The values in the table were not taken from experiment but calculated with revPBE in GPAW 26.7.0: they gave the mean nearest-neighbour distance and Young's modulus of 9 crystals of three elements.

<table>
<tr><th>crystal</th><th>structure</th><th>mean nearest-neighbour distance (Å)</th><th>Young's modulus (GPa)</th></tr>
<tr><td>Al3As2P</td><td>Imm2</td><td>2.434</td><td>104</td></tr>
<tr><td>GaAlAs2</td><td>P3m1</td><td>2.503</td><td>95</td></tr>
<tr><td>LiZnP</td><td>half-Heusler</td><td>2.515</td><td>115</td></tr>
<tr><td>Al2SbAs</td><td>P3m1</td><td>2.559</td><td>80</td></tr>
<tr><td>LiZnAs</td><td>half-Heusler</td><td>2.611</td><td>92</td></tr>
<tr><td>Mg4GeSn</td><td>P4/mmm</td><td>2.861</td><td>74</td></tr>
<tr><td>YPtBi</td><td>half-Heusler</td><td>2.934</td><td>102</td></tr>
<tr><td>RbPbI3</td><td>cubic perovskite</td><td>3.515</td><td>15</td></tr>
<tr><td>CsPbI3</td><td>cubic perovskite</td><td>3.531</td><td>16</td></tr>
</table>

The table showed a tendency for the mean nearest-neighbour distance to be smaller in crystals whose Young's modulus was higher. This did not hold for YPtBi and Al2SbAs. Although the Young's modulus was higher for YPtBi (102 GPa) than for Al2SbAs (80 GPa), the mean nearest-neighbour distance of YPtBi (2.934 Å) was larger than that of Al2SbAs (2.559 Å). Of all entries, CsPbI3 had the largest mean nearest-neighbour distance (3.531 Å) and Al3As2P the smallest mean nearest-neighbour distance (2.434 Å). Although their Young's moduli were close (104 GPa for Al3As2P, 102 GPa for YPtBi), the mean nearest-neighbour distances differed clearly: 2.434 Å against 2.934 Å.